### Density of states near the Fermi level and substitution energy of point defects in crystals that contain carbon

For 9 point defects in crystals that contain carbon, the density of states near the Fermi level and substitution energy listed here come from calculations with PBEsol, carried out in GPAW.

| crystal | crystal structure | defect | DOS within 0.4 eV of the Fermi level (states/eV per atom) | substitution energy (eV) |
|---|---|---|---|---|
| TaNbC2 | P-6m2 | Pb-doped, cell of 36 atoms | 0.58 | 4.191 |
| Ti7WC4 | R3m | Cl-doped, cell of 24 atoms | 0.75 | 1.629 |
| Ta4CN | P-3m1 | Mo-doped, cell of 24 atoms | 0.37 | 0.837 |
| Zn2C | rutile | Co-doped, cell of 24 atoms | 0.20 | 0.331 |
| Ti4AlGeC2 | P-6m2 | As-doped, cell of 32 atoms | 0.40 | -0.182 |
| Nb2InC | P6_3/mmc | N-doped, cell of 32 atoms | 0.45 | -0.853 |
| TaSi4C5 | P3m1 | N-doped, cell of 40 atoms | 0.27 | -0.855 |
| SrZrB4C4 | P4/m | Y-doped, cell of 40 atoms | 0.13 | -1.263 |
| Si3Ge2C | I-4m2 | P-doped, cell of 30 atoms | 0.16 | -2.253 |

Broadly speaking, a higher substitution energy goes hand in hand with a higher density of states near the Fermi level in this table. The trend does not always hold. Mo-doped Ta4CN has a higher substitution energy than N-doped Nb2InC (0.837 eV against -0.853 eV), yet its density of states near the Fermi level is lower: 0.37 states/eV per atom compared with 0.45 states/eV per atom. These are neutral defects, and their energies are measured against the pure elements with which atoms are exchanged.